## Calculated band gap and ionisation energy for films with (001) faces

Here we look at 17 films with (001) faces. For each one, the table gives the band gap and ionisation energy as calculated with PBE using ABINIT.

| crystal | crystal structure | film | band gap (eV) | ionisation energy (eV) |
|---|---|---|---|---|
| Si(001) | diamond | 5.5 Å, H-capped | 2.0 | 5.4 |
| RbH(001) | rock salt | 15.1 Å | 2.7 | 3.5 |
| ScN(001) | rock salt | 6.8 Å | 0.2 | 3.5 |
| MgO(001) | rock salt | 12.7 Å | 3.6 | 5.3 |
| TlI(001) | rock salt | 7.1 Å | 2.8 | 5.4 |
| AgBr(001) | rock salt | 8.8 Å | 0.9 | 5.5 |
| Hg(001) | bcc | 7.6 Å | 1.4 | 5.3 |
| CaMgS2(001) | – | 10 Å, Ca at the surface | 2.6 | 4.6 |
| KF(001) | rock salt | 13.6 Å | 5.2 | 6.0 |
| GaN(001) | rock salt | 8.5 Å | 0.2 | 4.7 |
| LiAlO2(001) | P4_12_12 | 9.4 Å | 3.8 | 6.3 |
| KBr(001) | rock salt | 10.1 Å | 4.3 | 5.9 |
| BaS(001) | rock salt | 19.3 Å | 2.1 | 4.2 |
| YTaO4(001) | P2_1/c | 11.3 Å | 3.9 | 6.1 |
| Cs2CdF4(001) | I4/mmm | 7.4 Å | 4.0 | 5.5 |
| KI(001) | rock salt | 10.8 Å | 3.9 | 5.7 |
| RbF(001) | rock salt | 8.6 Å | 4.8 | 5.7 |

Of the crystals listed, 3 contain oxygen. Their mean ionisation energy is 5.9 eV, while the others have a mean of 5.1 eV. Next, compare ionisation energy and band gap. In this table, a higher ionisation energy usually goes along with a larger band gap. Looking closely, AgBr(001) and RbH(001) do not fit the pattern. The ionisation energy is 5.5 eV for AgBr(001) and 3.5 eV for RbH(001), while the band gap is 0.9 eV for AgBr(001) and 2.7 eV for RbH(001), so the band gap of AgBr(001) is smaller.